Crystals of space group Cmmm: computed net spin moments per atom

Here are the calculated net spin moments per atom for 9 crystals of space group Cmmm, obtained with r2SCAN+rVV10 in VASP. Structure relaxation was done earlier, with r2SCAN. The mean atomic masses are taken from the formulas and were not calculated.

| crystal | mean atomic mass (u) | net moment per atom (μB) |
|---|---|---|
| TaVO4 | 49.31 | 0.33 |
| Al4CoPtRu2 | 70.51 | 0.06 |
| MnIr | 123.58 | 2.10 |
| InMoO4 | 45.79 | 0.17 |
| ZrHf2VO8 | 52.26 | 0.08 |
| Hf2VWO8 | 59.98 | 0.25 |
| Al4CoPtIr2 | 93.30 | 0.15 |
| Al4CoPtRh2 | 70.97 | 0.16 |
| NbVO4 | 34.64 | 0.33 |

Sorting by net spin moment per atom does not sort the mean atomic mass in any recognizable way. The net spin moment per atom ranges from 0.06 μB for Al4CoPtRu2 to 2.10 μB for MnIr.

Calculations of this kind do not show whether all of these crystals can be made, and some of them exist only on paper.